Calculations with PBE in GPAW 26.7.0 supply the net spin moments per atom of the 7 crystals of four elements gathered in the following table. Before these calculations, the structures were relaxed with another method, PBEsol. As for the mean atomic mass, it follows from the formula and involves no calculation.

\begin{tabular}{lrrr}
\hline
crystal & structure & net moment per atom (μB) & mean atomic mass (u) \\
\hline
FeCoNiW & Cmme & 0.513 & 89.3 \\
Co2NiSn2S2 & C2/m & 0.104 & 68.3 \\
Cs4MnAs2Cl12 & R-3m & 0.263 & 61.1 \\
Zr2HfTiS8 & Pmm2 & 0.023 & 55.4 \\
Sr3LiRuO6 & R-3c & 0.273 & 42.4 \\
Ga3Fe3N4Cl4 & Imm2 & 0.826 & 41.0 \\
NbCrS2O10 & P4 & 0.186 & 26.4 \\
\hline
\end{tabular}

Of the crystals listed, Ga3Fe3N4Cl4 has the largest net spin moment per atom, 0.826 μB, and Zr2HfTiS8 the smallest, 0.023 μB. No clear connection between the net spin moment per atom and the mean atomic mass appears in these data. Averaged over the 3 crystals that contain sulfur, the net spin moment per atom comes to 0.104 μB, while the others average 0.469 μB.